### Band gap, formation energy and mean nearest-neighbour distance of crystals of space group P6_3mc, calculated values

The table lists the band gap, formation energy and mean nearest-neighbour distance of 11 crystals of space group P6_3mc, calculated with vdW-DF-C09 in SIESTA. The mean atomic mass is not a calculated result but follows directly from the chemical formula.

```
crystal  band gap (eV)  formation energy (eV/atom)  mean atomic mass (u)  mean nearest-neighbour distance (Å)
LaAuSn            0.00                       -0.86                151.53                                 2.94
LaAuGe            0.00                       -0.88                136.17                                 2.80
Al2TeSe           0.86                       -0.51                 65.13                                 2.57
HgS               0.00                       -0.36                116.33                                 2.56
Ga2TeSe           0.35                       -0.42                 86.50                                 2.52
GaSe              0.74                       -0.59                 74.35                                 2.47
ZnS               2.28                       -0.91                 48.72                                 2.34
TaNbCN            0.00                       -1.12                 74.97                                 2.18
BaReO3            0.00                       -2.27                 74.31                                 2.18
SrReO3            0.00                       -2.21                 64.37                                 2.12
SiC               2.16                       -0.26                 20.05                                 1.90
```

A higher mean atomic mass is, in most cases, accompanied by a larger mean nearest-neighbour distance. The trend does not hold for TaNbCN and Al2TeSe. Although the mean atomic mass of TaNbCN is higher (74.97 u compared with 65.13 u), its mean nearest-neighbour distance is smaller, at 2.18 Å against 2.57 Å. The largest mean nearest-neighbour distance in the set belongs to LaAuSn, at 2.94 Å, while SiC has the smallest mean nearest-neighbour distance, at 1.90 Å.